The following table gathers 15 crystals of space group Cmmm. For each of them, the density of states near the Fermi level, formation energy and volume per atom were obtained by calculation with r2SCAN+SOC in the unnamed code.

```json
[
  {"crystal": "Zr3NbC4", "DOS within 0.2 eV of the Fermi level (states/eV per atom)": 0.215, "formation energy (eV/atom)": -0.991, "volume per atom (Å³)": 12.55},
  {"crystal": "W4C3", "DOS within 0.2 eV of the Fermi level (states/eV per atom)": 0.335, "formation energy (eV/atom)": 0.078, "volume per atom (Å³)": 11.23},
  {"crystal": "Hf2TaN", "DOS within 0.2 eV of the Fermi level (states/eV per atom)": 0.389, "formation energy (eV/atom)": -0.849, "volume per atom (Å³)": 16.16},
  {"crystal": "Mo4C3", "DOS within 0.2 eV of the Fermi level (states/eV per atom)": 0.406, "formation energy (eV/atom)": -0.061, "volume per atom (Å³)": 11.16},
  {"crystal": "TaNbMo4", "DOS within 0.2 eV of the Fermi level (states/eV per atom)": 0.407, "formation energy (eV/atom)": -0.153, "volume per atom (Å³)": 16.34},
  {"crystal": "ZrHf2N", "DOS within 0.2 eV of the Fermi level (states/eV per atom)": 0.418, "formation energy (eV/atom)": -1.046, "volume per atom (Å³)": 17.62},
  {"crystal": "ZrTi3N4", "DOS within 0.2 eV of the Fermi level (states/eV per atom)": 0.427, "formation energy (eV/atom)": -1.900, "volume per atom (Å³)": 10.17},
  {"crystal": "Ti4C3", "DOS within 0.2 eV of the Fermi level (states/eV per atom)": 0.444, "formation energy (eV/atom)": -0.964, "volume per atom (Å³)": 11.51},
  {"crystal": "VW3", "DOS within 0.2 eV of the Fermi level (states/eV per atom)": 0.446, "formation energy (eV/atom)": -0.050, "volume per atom (Å³)": 15.27},
  {"crystal": "ZrMo3N4", "DOS within 0.2 eV of the Fermi level (states/eV per atom)": 0.551, "formation energy (eV/atom)": -0.593, "volume per atom (Å³)": 10.51},
  {"crystal": "TiTaMo4", "DOS within 0.2 eV of the Fermi level (states/eV per atom)": 0.560, "formation energy (eV/atom)": -0.176, "volume per atom (Å³)": 16.00},
  {"crystal": "V4C3", "DOS within 0.2 eV of the Fermi level (states/eV per atom)": 0.575, "formation energy (eV/atom)": -0.628, "volume per atom (Å³)": 9.86},
  {"crystal": "V5In", "DOS within 0.2 eV of the Fermi level (states/eV per atom)": 0.747, "formation energy (eV/atom)": 0.016, "volume per atom (Å³)": 14.48},
  {"crystal": "V5Al", "DOS within 0.2 eV of the Fermi level (states/eV per atom)": 0.887, "formation energy (eV/atom)": -0.131, "volume per atom (Å³)": 13.57},
  {"crystal": "V5Ru", "DOS within 0.2 eV of the Fermi level (states/eV per atom)": 0.961, "formation energy (eV/atom)": -0.246, "volume per atom (Å³)": 13.16}
]
```

One looks in vain here for a clear link between the volume per atom and the formation energy. Among the 3 crystals that contain tantalum, the mean volume per atom is 16.17 Å³. The remaining crystals have a mean of 12.59 Å³. The volume per atom spans a range from 9.86 Å³ for V4C3 up to 17.62 Å³ for ZrHf2N.